# Maximum atomic spin moments of crystals that contain cobalt

For 10 crystals that contain cobalt, the table gives the maximum atomic spin moments as obtained from rev-vdW-DF2 calculations carried out with VASP. The atomic positions and cell shapes had already been relaxed with PBE before the present calculations. No calculation enters the mean atomic mass. It follows from the formula of each crystal.

```
crystal                max. spin moment of an atom (μB)  mean atomic mass (u)
Mn5Co3Pt2 (P4/mmm)                                 3.69                 84.16
Fe5Co2Pd3 (P4/mmm)                                 2.96                 71.64
MnCoP (P-62m)                                      2.68                 48.28
Fe5Co2Ni3 (P4/mmm)                                 2.63                 57.32
AlCo3 (P-3m1)                                      1.65                 50.95
CoCu (Cmmm)                                        1.62                 61.24
Ta2CoMo (Heusler)                                  0.92                129.20
TaNbAl4Co6 (Pmm2)                                  0.63                 61.28
TiTaAl4Co6 (Pmm2)                                  0.55                 57.53
HfCoSi (half-Heusler)                              0.47                 88.50
```

The maximum atomic spin moment ranges from 0.47 μB for HfCoSi to 3.69 μB for Mn5Co3Pt2. For these crystals, the mean atomic mass and the maximum atomic spin moment appear to be unrelated. Although the mean atomic mass is almost equal for Fe5Co2Ni3 (57.32 u) and TiTaAl4Co6 (57.53 u), the maximum atomic spin moment differs markedly, 2.63 μB against 0.55 μB.